For 18 crystals of space group Immm, the table shows the degree of spin polarisation near the Fermi level and net spin moment per atom. These were obtained from PBEsol calculations in the unnamed plane-wave code. The column with the mean atomic mass is not a computed result. It is derived from the formula.

| crystal | degree of spin polarisation (%) | net moment per atom (μB) | mean atomic mass (u) |
|---|---|---|---|
| CoNi2O3 | 45.2 | 0.8 | 37.39 |
| Fe7Co | 34.5 | 2.2 | 56.23 |
| MnFeNi5Pd | 35.3 | 1.2 | 63.83 |
| Ni2Pt | 68.0 | 0.6 | 104.16 |
| BaY2NiO5 | 60.3 | 0.1 | 50.43 |
| MnFeNi5Pt | 30.6 | 1.2 | 74.92 |
| Li2MnO2 | 99.9 | 0.6 | 20.16 |
| VCo2 | 36.4 | 0.4 | 56.27 |
| Zr4CrN5 | 3.1 | 0.2 | 48.69 |
| Mn2ZnS3 | 18.2 | 1.4 | 45.24 |
| Li2FeO2 | 99.8 | 0.4 | 20.34 |
| Ta2CrC3 | 19.4 | 0.3 | 74.99 |
| Sr3Fe2O5 | 69.7 | 0.5 | 45.45 |
| Hf2TiS6 | 45.5 | 0.0 | 66.36 |
| Fe2MoB4 | 62.0 | 0.2 | 35.84 |
| Li2CuO2 | 3.6 | 0.2 | 21.88 |
| Sr2FeO3 | 79.9 | 0.4 | 46.51 |
| Hf2TiSe6 | 53.3 | 0.1 | 97.63 |

In this table, the degree of spin polarisation near the Fermi level and the mean atomic mass show no clear relation. If only the 7 crystals that contain oxygen are counted, the mean degree of spin polarisation near the Fermi level is 65.5 %. The other crystals give a mean of 36.9 %. The degree of spin polarisation near the Fermi level of Li2MnO2 is 99.9 %, the highest in the table. The degree of spin polarisation near the Fermi level of Zr4CrN5 is 3.1 %, the lowest.